## Results for films that contain aluminium: ionisation energy and minimum direct gap

This table holds ionisation energy and minimum direct gap of 11 films that contain aluminium, all worked out by calculation in VASP with PBE. The structures had been relaxed beforehand with PBEsol.

```
crystal	crystal structure	film	ionisation energy (eV)	minimum direct gap (eV)
NbAlO4(100)	C2/m	11.6 Å	7.686	3.420
Al2O3(100)	C2/m	17.2 Å	6.809	4.534
GaAl3N4(010)	Cm	7.8 Å	5.675	2.455
Al2GaP3(11-20)	P3m1	9.7 Å	5.582	1.176
Al2Ga3P4N(11-20)	R3m	5.6 Å	5.391	0.610
AlGa4As3P2(100)	I-4m2	3.9 Å	5.366	1.645
AlGa2AsP2(010)	Cm	7.8 Å	5.342	1.367
AlGa2As3(010)	Imm2	18.1 Å	5.056	1.194
AlInAsP(11-20)	R3m	16.3 Å	4.977	1.170
AlGa4Sb5(11-20)	R3m	8.7 Å	4.549	1.016
ScAlN2(010)	C2/m	4.5 Å	3.774	0.458
```

The smallest minimum direct gap is that of ScAlN2(010), 0.458 eV. The largest is that of Al2O3(100), 4.534 eV. On the whole, the minimum direct gap is larger where the ionisation energy is higher. Al2Ga3P4N(11-20) goes against this. Its ionisation energy is higher than that of AlGa2As3(010) (5.391 eV against 5.056 eV), yet its minimum direct gap is smaller (0.610 eV against 1.194 eV).